Comparing Poisson's ratio and transverse speed of sound among crystals of space group Pmn2_1

We begin with a table of 8 crystals of space group Pmn2_1. It shows the Poisson's ratio and transverse speed of sound of each crystal, calculated in UPET with PET-OMat-S.

```json
[
  {"crystal": "HfPtSi2", "Poisson's ratio": 0.357, "transverse speed of sound (km/s)": 2.093},
  {"crystal": "CuAg2Sn", "Poisson's ratio": 0.393, "transverse speed of sound (km/s)": 1.422},
  {"crystal": "NiCuAgSn", "Poisson's ratio": 0.413, "transverse speed of sound (km/s)": 1.473},
  {"crystal": "Fe4Co2SiGe", "Poisson's ratio": 0.314, "transverse speed of sound (km/s)": 3.370},
  {"crystal": "ZrPtSi2", "Poisson's ratio": 0.338, "transverse speed of sound (km/s)": 2.473},
  {"crystal": "Al2AsP", "Poisson's ratio": 0.257, "transverse speed of sound (km/s)": 3.813},
  {"crystal": "TiPtSi2", "Poisson's ratio": 0.342, "transverse speed of sound (km/s)": 2.542},
  {"crystal": "NiRu5", "Poisson's ratio": 0.272, "transverse speed of sound (km/s)": 3.586}
]
```

In most cases, a crystal whose transverse speed of sound is higher has a Poisson's ratio that is lower. The tendency does not hold for every pair. Compare NiCuAgSn and CuAg2Sn: NiCuAgSn has the higher transverse speed of sound (1.473 km/s against 1.422 km/s), while its Poisson's ratio is higher (0.413 against 0.393). Among these crystals, the Poisson's ratio is highest for NiCuAgSn and lowest for Al2AsP, with values of 0.413 and 0.257 respectively.